# Overview of lattice parameter a and density for crystals of space group Pmn2_1 that contain arsenic

For 12 crystals of space group Pmn2_1 that contain arsenic, the table lists lattice parameter a and density. These are calculated values, obtained with PBEsol in GPAW. Just to be clear, the mean atomic masses are not computed results but are simply derived from the formulae.

| crystal | mean atomic mass (u) | a (Å) | density (g/cm³) |
|---|---|---|---|
| OsAsP | 99 | 2.9543 | 10.5 |
| TaNb2VAs2P2 | 79 | 3.3670 | 8.3 |
| RuAsP | 69 | 2.9128 | 7.4 |
| Nb2AsP | 73 | 3.3763 | 7.4 |
| Cr2AsP | 52 | 3.1113 | 6.9 |
| ScVGaAs | 60 | 3.7340 | 6.2 |
| Ga2SbAs | 84 | 4.1780 | 5.4 |
| ScVAlAs | 49 | 3.7372 | 5.0 |
| AlGa2SbAs2 | 73 | 4.1293 | 4.9 |
| Al2SbAs | 63 | 4.1872 | 4.0 |
| ScAlAsP | 44 | 4.0863 | 3.3 |
| Al2AsP | 40 | 3.9456 | 3.1 |

The lattice parameter a is largest for Al2SbAs, at 4.1872 Å, and smallest for RuAsP, at 2.9128 Å. The table suggests that the density tends to be lower in crystals whose lattice parameter a is larger, at least as a rule. Take Ga2SbAs and Al2AsP, which do not fit: the lattice parameter a of Ga2SbAs is larger (4.1780 Å, against 3.9456 Å for Al2AsP), whilst its density is higher (5.4 g/cm³, against 3.1 g/cm³). The lattice parameter a hardly differs between OsAsP (2.9543 Å) and RuAsP (2.9128 Å), whereas the density does: 10.5 g/cm³ for OsAsP, 7.4 g/cm³ for RuAsP. The 3 crystals that contain antimony have a mean lattice parameter a of 4.1648 Å, compared with 3.4694 Å for the rest.